PBEsol calculations in VASP supplied the defect formation energy and maximum gap near the Fermi level of the 15 point defects in crystals that contain gallium in the following table.

| crystal | crystal structure | defect | defect formation energy (eV) | max. gap near the Fermi level (eV) |
|---|---|---|---|---|
| GaN | wurtzite | N-on-Ga antisite, cell of 36 atoms | 8.70 | 1.0 |
| Ga2CuAgO4 | P-6m2 | Ga vacancy, cell of 31 atoms | 7.58 | 0.9 |
| GaIn2N3 | P3m1 | Ga vacancy (site 2 of 2), cell of 35 atoms | 7.00 | 0.3 |
| GaAlN2 | R-3m | N interstitial, cell of 33 atoms | 3.88 | 1.5 |
| Ga3AlAs4 | Pmm2 | As vacancy (next to 4 Ga), cell of 31 atoms | 3.47 | 0.5 |
| Al5Ga3Te4Se4 | – | Ga-on-Se antisite (site 1 of 3), sheet, cell of 32 atoms | 3.16 | 0.4 |
| AlGa2P3 | Imm2 | P-on-Al antisite, cell of 30 atoms | 3.05 | 0.9 |
| AlGa2SbP2 | Imm2 | P interstitial, −2.25% biaxial strain in the (001) plane, cell of 31 atoms | 2.29 | 0.5 |
| GaTe | – | Te-on-Ga antisite (site 2 of 3), sheet, cell of 36 atoms | 1.43 | 0.5 |
| ScAlGa2O6 | R3 | Al-on-Sc antisite, cell of 40 atoms | 1.32 | 3.8 |
| GaInN2 | P3m1 | In-on-Ga antisite, cell of 36 atoms | 0.93 | 0.3 |
| Al5GaAs6 | Pmm2 | Ga-on-Al antisite (site 3 of 3), cell of 24 atoms | 0.26 | 1.3 |
| YGaN2 | P-4m2 | Y interstitial, cell of 33 atoms | 0.19 | 0.7 |
| GaAlAs2 | Cm | Al-on-Ga antisite (site 2 of 4), cell of 32 atoms | -0.25 | 1.1 |
| GaIn3O6 | R3 | Ga-on-In antisite (site 1 of 3), cell of 40 atoms | -0.36 | 1.3 |

No clear relation between the maximum gap near the Fermi level and the defect formation energy appears in this table. Averaged over the 3 crystals that contain oxygen, the maximum gap near the Fermi level is 2.0 eV, against 0.8 eV for the others. The defects are treated as neutral, and the pure elements serve as the reference for the atoms exchanged.